The outward shift of the neighbours, defect formation energy and maximum shift of a host atom of 15 point defects in crystals that contain germanium were computed at the PET-MAD-S 1.6 level with UPET. The table below collects the results.

| crystal | crystal structure | defect | mean outward shift of neighbours (Å) | defect formation energy (eV) | max. shift of a host atom (Å) |
|---|---|---|---|---|---|
| Si3Ge7 | R3m | Ge vacancy (site 7 of 7), cell of 29 atoms | −0.35 | 2.67 | 0.39 |
| Si9Ge5 | R3m | Si vacancy (site 5 of 9), cell of 41 atoms | −0.27 | 3.28 | 0.38 |
| Si5Ge6Sn | Pm | Si vacancy (site 2 of 5), cell of 23 atoms | −0.22 | 2.71 | 0.41 |
| Ge5C | P3m1 | C vacancy, cell of 23 atoms | −0.20 | 1.14 | 1.14 |
| Si3Ge5 | P-43m | Si-on-Ge antisite (next to 4 Ge), cell of 32 atoms | −0.04 | 0.01 | 0.04 |
| VW4Si7Ge3 | Cm | Si vacancy (site 3 of 7), cell of 29 atoms | −0.03 | 1.84 | 0.16 |
| SiGe5N8 | R-3m | N vacancy (next to 4 Ge), cell of 27 atoms | −0.03 | 2.59 | 0.16 |
| Mg2Ge | antifluorite | Ge-on-Mg antisite, cell of 24 atoms | 0.01 | 1.29 | 0.02 |
| WMoSi2Ge2 | Cm | Ge-on-Si antisite (next to 5 Ge, 2 Mo and 3 W), cell of 36 atoms | 0.02 | 0.61 | 0.03 |
| Si2Ge3Sn | P3m1 | Ge-on-Si antisite (site 2 of 2), cell of 24 atoms | 0.04 | −0.09 | 0.05 |
| SnGeSiC | R3m | Ge-on-Si antisite, −2% biaxial strain in the (0001) plane, cell of 28 atoms | 0.05 | 0.44 | 0.06 |
| Si7Ge | R3m | Si vacancy (site 4 of 7), cell of 31 atoms | 0.19 | 3.32 | 0.83 |
| Ge3C | P6_3mc | Ge-on-C antisite, cell of 32 atoms | 0.25 | −2.07 | 0.40 |
| Si3GeSn2C4 | P3m1 | Si vacancy (next to 4 C), cell of 39 atoms | 0.29 | 5.50 | 0.36 |
| Si4Ge3C | Amm2 | Si vacancy (next to 1 C), cell of 31 atoms | 0.51 | 1.62 | 0.58 |

No clear relation between defect formation energy and outward shift of the neighbours was seen in this table. Averaged over the 5 crystals that contain carbon, the outward shift of the neighbours was 0.18 Å. For the remaining crystals the mean was −0.07 Å.

The pure elements served as the reservoir for exchanged atoms, and the defects were neutral.